Shear modulus and volume per atom of crystals that contain niobium

All values in the following table come from SevenNet-0 calculations in SevenNet 0.13.0 and give the shear modulus and volume per atom of 13 crystals that contain niobium.

```
crystal               shear modulus (GPa)  volume per atom (Å³)
NbPt2Mo5 (P-4m2)                       52                16.187
Nb4BP2C (P-3m1)                        71                14.216
TaNb5C3N3 (P-62m)                      87                11.198
Nb2Mn3Mo (R-3m)                        41                14.460
TaNbN (P3m1)                           79                13.743
TiNbAl5Cu2Rh5 (P4mm)                   29                13.979
NbAlO4 (P2_1/c)                        99                 9.580
NbMo2 (I4/mmm)                         34                16.728
HfNbO4 (I4_1/amd)                      74                10.807
TaNbO4 (Pmmm)                          69                12.120
TaNbN2 (P3m1)                          48                13.333
TaNb4Ru5 (C2/m)                        13                16.209
Ba2NbSnO6 (P4/mmm)                     72                14.790
```

NbMo2 shows the largest volume per atom in this set, 16.728 Å³, and NbAlO4 the smallest, 9.580 Å³. The shear modulus and the volume per atom broadly move in opposite directions here, with a higher shear modulus typically paired with a smaller volume per atom. One exception to this is NbPt2Mo5, which has a higher shear modulus than TiNbAl5Cu2Rh5 (52 GPa against 29 GPa), yet its volume per atom of 16.187 Å³ is larger than the 13.979 Å³ of TiNbAl5Cu2Rh5.